### Calculated maximum gap near the Fermi level and maximum atomic spin moment of point defects in crystals that contain boron

Calculations with PBE in GPAW supply the maximum gap near the Fermi level and maximum atomic spin moment of 11 point defects in crystals that contain boron, and these values make up the table below. Before these calculations, the structures were relaxed with a different method, PBEsol.

```
crystal    crystal structure                                                                defect  max. gap near the Fermi level (eV)  max. spin moment of an atom (μB)
BaZrB2O6                 R-3                                            In-doped, cell of 40 atoms                                 4.3                              0.04
BSb                        –                                     Ge-doped, sheet, cell of 32 atoms                                 0.5                              0.06
KBe2BO3F2                R32                                           F vacancy, cell of 35 atoms                                 4.7                              0.07
BAsO4                    I-4                                            Ge-doped, cell of 30 atoms                                 4.4                              0.10
B2O3                  P3_121                                      B interstitial, cell of 46 atoms                                 1.8                              0.10
BaB2S4                    Cc                                      B interstitial, cell of 29 atoms                                 0.9                              0.11
Al3GaB2N6                 Cm                                            Pb-doped, cell of 36 atoms                                 1.9                              0.14
K3Na3B2S6                P-1                                            Sb-doped, cell of 28 atoms                                 1.1                              0.27
SrB4S7                Pmn2_1                                                              7.14% As                                 1.2                              0.29
LiBO2                 P2_1/c                                           B vacancy, cell of 31 atoms                                 4.6                              0.61
AlBN2                   P3m1  Fe-doped, −1.6% biaxial strain in the (0001) plane, cell of 36 atoms                                 1.6                              3.35
```

For these crystals, knowing the maximum gap near the Fermi level tells us little about the maximum atomic spin moment. The largest maximum gap near the Fermi level in the table belongs to the F vacancy in KBe2BO3F2 (4.7 eV), the smallest to Ge-doped BSb (0.5 eV). For the 5 crystals that contain oxygen, the mean maximum gap near the Fermi level amounts to 4.0 eV, compared with 1.2 eV for the remainder of the table.